## Crystals of three elements: Fermi velocity and degree of spin polarisation near the Fermi level

WC calculations in FLEUR give the Fermi velocity and degree of spin polarisation near the Fermi level of the 14 crystals of three elements listed here. All structures had first been relaxed, using PBEsol.

| crystal | structure | mean Fermi velocity (×10⁵ m/s) | degree of spin polarisation (%) |
|---|---|---|---|
| Ti2CoMo | P4/mmm | 2.78 | 5 |
| MnNi2Sb | Heusler | 4.54 | 9 |
| AlCoPt | P3m1 | 3.29 | 20 |
| Al2CoRh | P4/mmm | 3.58 | 24 |
| Zn2CrFe | P4/mmm | 2.38 | 28 |
| Mn2AlCu | Pmmm | 3.13 | 30 |
| FeCo2Pt | P4/mmm | 3.20 | 42 |
| FeCoPt | P3m1 | 2.74 | 63 |
| Fe2ReSi | Heusler | 2.92 | 64 |
| NbMn2Al | Heusler | 2.35 | 92 |
| ErTaC2 | R-3m | 0.51 | 94 |
| RbSmTe2 | R-3m | 0.70 | 95 |
| HoPtBi | half-Heusler | 0.33 | 96 |
| RbNdTe2 | R-3m | 0.26 | 100 |

As a rule, where the degree of spin polarisation near the Fermi level is higher, the Fermi velocity is lower. Compare Al2CoRh with Ti2CoMo: degree of spin polarisation near the Fermi level 24 % against 5 %, Fermi velocity 3.58 ×10⁵ m/s against 2.78 ×10⁵ m/s. The degree of spin polarisation near the Fermi level of Al2CoRh is higher, and still its Fermi velocity is higher. At 100 %, the degree of spin polarisation near the Fermi level of RbNdTe2 is the highest in the table. At 5 %, that of Ti2CoMo is the lowest.